Here are 18 crystals of four elements with their band gap and effective hole mass. Every value comes from a PBEsol calculation run in VASP 6.6.1.

```
crystal	structure	band gap (eV)	hole mass (mₑ)
ZnAlNO	Pmc2_1	1.918	0.960
KScHf2O6	I-42m	3.211	1.181
Be3CdSeS3	Amm2	1.405	0.438
ScGa3In2N6	Cm	1.138	0.421
Ca3Nb2SnO9	P-3m1	1.616	3.010
LaScB2Te6	R-3	0.732	0.346
Hf2SiGeO8	P-1	2.802	1.980
Mg4TeSe2S	P2/m	0.835	0.329
CsLuCdS3	Cmcm	2.629	0.606
Gd3YSc4O12	Pm	3.350	1.027
ScAl2GaS6	R3	1.401	0.922
Mg2Ge2Sb3As	C2	0.316	0.074
TaNb3Ga4O16	I-42m	1.808	1.226
BaLaScO4	I4mm	2.887	1.387
V2GaBiO8	P-1	1.701	1.480
Cs2AgBiF6	Fm-3m	2.522	0.789
CaAl2SnO6	R-3	4.018	2.273
MgTi2CdO6	R3	3.041	1.933
```

There is a clear tendency here for a larger band gap to come with a larger effective hole mass. Compare Gd3YSc4O12 with Ca3Nb2SnO9. Gd3YSc4O12 has a larger band gap, 3.350 eV against 1.616 eV, and still its effective hole mass, at 1.027 mₑ, is smaller than that of Ca3Nb2SnO9, at 3.010 mₑ. Ca3Nb2SnO9 has the largest effective hole mass in the table, at 3.010 mₑ, and Mg2Ge2Sb3As the smallest, at 0.074 mₑ.